Results for films with (11-20) faces: ionisation energy, minimum direct gap and electron affinity

Values of ionisation energy, minimum direct gap and electron affinity were calculated for 11 films with (11-20) faces using MS2 in VASP 6.6.1 and are tabulated here. The crystal structures were relaxed with PBEsol before these calculations.

\begin{tabular}{lrrrrr}
\hline
crystal & crystal structure & film & ionisation energy (eV) & minimum direct gap (eV) & electron affinity (eV) \\
\hline
AlBN2(11-20) & P3m1 & 8.6 Å & 5.190 & 2.927 & 2.3 \\
MgAlGaO4(11-20) & R3m & 6.3 Å & 6.293 & 2.875 & 3.4 \\
AlGaO3(11-20) & R-3 & 9.8 Å & 7.226 & 2.589 & 4.6 \\
BaTiSe3(11-20) & P3m1 & 4.5 Å & 5.190 & 1.947 & 3.3 \\
AlGaInP3(11-20) & P3m1 & 7.9 Å & 5.697 & 1.790 & 4.1 \\
Pb5SeS4(11-20) & R-3m & 8.4 Å & 4.712 & 1.442 & 3.3 \\
AlGaPN(11-20) & P3m1 & 8.6 Å & 5.131 & 1.434 & 3.7 \\
LiSbTe2(11-20) & R-3m & 8.5 Å & 4.710 & 1.027 & 4.0 \\
MgGeN2(11-20) & P3m1 & 9.6 Å & 4.914 & 0.979 & 3.9 \\
InAlSb2(11-20) & R3m & 11.2 Å & 4.871 & 0.971 & 4.2 \\
AlBBiAs(11-20) & R3m & 5.9 Å & 4.532 & 0.295 & 4.4 \\
\hline
\end{tabular}

AlBN2(11-20) shows the largest minimum direct gap in the table (2.927 eV). The smallest minimum direct gap belongs to AlBBiAs(11-20) (0.295 eV). The minimum direct gap mostly increases along with the ionisation energy, with some exceptions. The tendency does not hold for AlGaO3(11-20) and AlBN2(11-20). Although AlGaO3(11-20) has a higher ionisation energy (7.226 eV against 5.190 eV), its minimum direct gap is smaller (2.589 eV against 2.927 eV). A mean minimum direct gap of 2.172 eV is found for the 4 crystals that contain gallium. The other crystals average 1.370 eV. For AlBN2(11-20) and AlGaPN(11-20), the ionisation energy hardly differs (5.190 eV against 5.131 eV), whereas the minimum direct gap differs markedly (2.927 eV against 1.434 eV).